For 10 crystals that contain nitrogen, the density of states near the Fermi level and maximum zone-centre phonon frequency without LO shift given below were obtained from rev-vdW-DF2 calculations carried out in VASP. No calculation is needed for the mean atomic mass, which follows from the composition given by the formula.

\begin{tabular}{lrrr}
\hline
crystal & DOS within 0.2 eV of the Fermi level (states/eV per atom) & mean atomic mass (u) & max. phonon at Γ, no LO shift (cm⁻¹) \\
\hline
ScBN2 (Amm2) & 0.066 & 20.95 & 1179.54 \\
AlBAsN (P3m1) & 0.128 & 31.68 & 1068.28 \\
Al2B2PN3 (Pmm2) & 0.165 & 18.57 & 1401.13 \\
Al2B2AsN3 (Pmm2) & 0.224 & 24.07 & 1428.88 \\
AlBSbN (P3m1) & 0.259 & 43.39 & 830.86 \\
ZrN (NiAs type) & 0.273 & 52.62 & 629.94 \\
Al2PN (P-3m1) & 0.300 & 24.74 & 489.97 \\
ZrN (rock salt) & 0.339 & 52.62 & 493.56 \\
TiN (rock salt) & 0.423 & 30.94 & 525.32 \\
CoN2 (CdI2 type) & 0.861 & 28.98 & 529.92 \\
\hline
\end{tabular}

Maximum zone-centre phonon frequency without LO shift and density of states near the Fermi level are negatively correlated in this set: crystals whose maximum zone-centre phonon frequency without LO shift is higher mostly have a lower density of states near the Fermi level. Compared with Al2PN, CoN2 combines a higher maximum zone-centre phonon frequency without LO shift (529.92 cm⁻¹ versus 489.97 cm⁻¹) with a higher density of states near the Fermi level (0.861 states/eV per atom versus 0.300 states/eV per atom), contrary to the tendency stated above. For the crystals that contain boron, 5 in number, the maximum zone-centre phonon frequency without LO shift averages 1181.74 cm⁻¹. The others average 533.74 cm⁻¹. TiN and CoN2 have nearly the same maximum zone-centre phonon frequency without LO shift (525.32 cm⁻¹ and 529.92 cm⁻¹) but clearly different densities of states near the Fermi level (0.423 states/eV per atom and 0.861 states/eV per atom). The maximum zone-centre phonon frequency without LO shift ranges from 489.97 cm⁻¹ for Al2PN to 1428.88 cm⁻¹ for Al2B2AsN3.